### Summary: effective electron mass and band gap of crystals that contain oxygen

For 9 crystals that contain oxygen I computed the effective electron mass and band gap with LDA in SIESTA. The table gives the results. The crystal structures had been relaxed with PBEsol before these calculations.

```
crystal	structure	electron mass (mₑ)	band gap (eV)
Ca2MgBi2H4O10	P-1	0.5	1.3
Sr2ScVO6	I4/m	0.8	1.4
Ca4PdO6	R-3c	1.7	1.8
K2TaVO6	Amm2	0.7	1.9
Zr2GeSnO8	Cmm2	0.7	2.3
GeO2	P6_222	0.4	2.7
ScGaO3	R32	0.5	3.8
ZrHfO4	I4_1/a	0.8	4.1
ZrHf3O8	P-42m	0.8	4.3
```

ZrHf3O8 has the largest band gap in the table (4.3 eV), and Ca2MgBi2H4O10 has the smallest band gap (1.3 eV). Knowing the band gap of a crystal here says little about its effective electron mass. Averaged over the 3 crystals that contain zirconium, the band gap is 3.6 eV, against 2.1 eV for the rest.

With LDA, calculated band gaps usually come out smaller than measured values.